## Table of surface energy and mean nearest-neighbour distance for films with (11-20) faces

Calculated values of surface energy and mean nearest-neighbour distance are tabulated for 13 films with (11-20) faces. The method is PET-MAD-S 1.6 and the program UPET 0.3.1.

| crystal | crystal structure | film | surface energy (J/m²) | mean nearest-neighbour distance (Å) |
|---|---|---|---|---|
| In2AsN(11-20) | R3m | 5.8 Å | 0.58 | 2.24 |
| ScGaN2(11-20) | P3m1 | 5.0 Å | 1.62 | 1.93 |
| La2Se2S(11-20) | P-6m2 | 4.6 Å | 0.51 | 2.81 |
| GeTe(11-20) | R3m | 16.9 Å | 0.34 | 2.78 |
| Sn2PbSe3(11-20) | P-3m1 | 4.2 Å | 0.18 | 2.76 |
| Al2O3(11-20) | R3m | 7.5 Å | 1.75 | 1.79 |
| Ga2In2SbAs3(11-20) | R3m | 8.5 Å | 0.55 | 2.53 |
| InCuO2(11-20) | R-3m | 5.0 Å | 1.13 | 1.89 |
| NbN(11-20) | WC type | 10.4 Å | 3.30 | 2.17 |
| Cd2SeS(11-20) | P3m1 | 8.6 Å | 0.35 | 2.52 |
| LuF3(11-20) | P-3m1 | 5.8 Å | 0.62 | 2.14 |
| Ga3SbP2(11-20) | P3m1 | 8.0 Å | 0.62 | 2.39 |
| AlInAs2(11-20) | P3m1 | 12.4 Å | 0.58 | 2.49 |

The mean nearest-neighbour distance ranges from 1.79 Å for Al2O3(11-20) to 2.81 Å for La2Se2S(11-20). Crystals with a higher surface energy mostly have a smaller mean nearest-neighbour distance.

The tendency does not hold for NbN(11-20) and InCuO2(11-20). Although NbN(11-20) has the higher surface energy of the two (3.30 J/m², 1.13 J/m²), its mean nearest-neighbour distance of 2.17 Å is larger than the 1.89 Å of InCuO2(11-20). La2Se2S(11-20) and Sn2PbSe3(11-20) are a further exception. La2Se2S(11-20) has the higher surface energy (0.51 J/m² against 0.18 J/m²), yet its mean nearest-neighbour distance of 2.81 Å is larger than that of Sn2PbSe3(11-20), which is 2.76 Å.